### Crystals that contain antimony: minimum direct gaps

For 9 crystals that contain antimony, we calculated the minimum direct gaps. The calculations used LDA and were carried out in ABINIT. The mean atomic mass comes from the formula alone, not from the calculations.

```
crystal        structure  minimum direct gap (eV)  mean atomic mass (u)
Li3Zn2SbO6          C2/m                      2.9                 30.78
Ca2TaSbO6           I4/m                      1.5                 47.89
Li3Hg2SbO6          C2/m                      1.0                 53.31
PbSb2O6            P-31m                      2.3                 60.75
Ga2SbP             I-42d                      0.9                 73.05
ScNiSb      half-Heusler                      1.3                 75.14
Ga4SbAs3           I-42m                      0.2                 78.18
AlIn2Sb3            P3m1                      0.2                103.65
AlIn3Sb4           P-43m                      0.2                107.31
```

In most cases, the crystals with the larger minimum direct gap show the lower mean atomic mass. Compare PbSb2O6 with Ca2TaSbO6. The minimum direct gap is 2.3 eV for PbSb2O6 and 1.5 eV for Ca2TaSbO6. The mean atomic mass is 60.75 u for PbSb2O6 and 47.89 u for Ca2TaSbO6. So PbSb2O6 has the larger minimum direct gap but the higher mean atomic mass. Crystals that contain oxygen number 4 here. They have a mean minimum direct gap of 1.9 eV, while the others have one of 0.6 eV.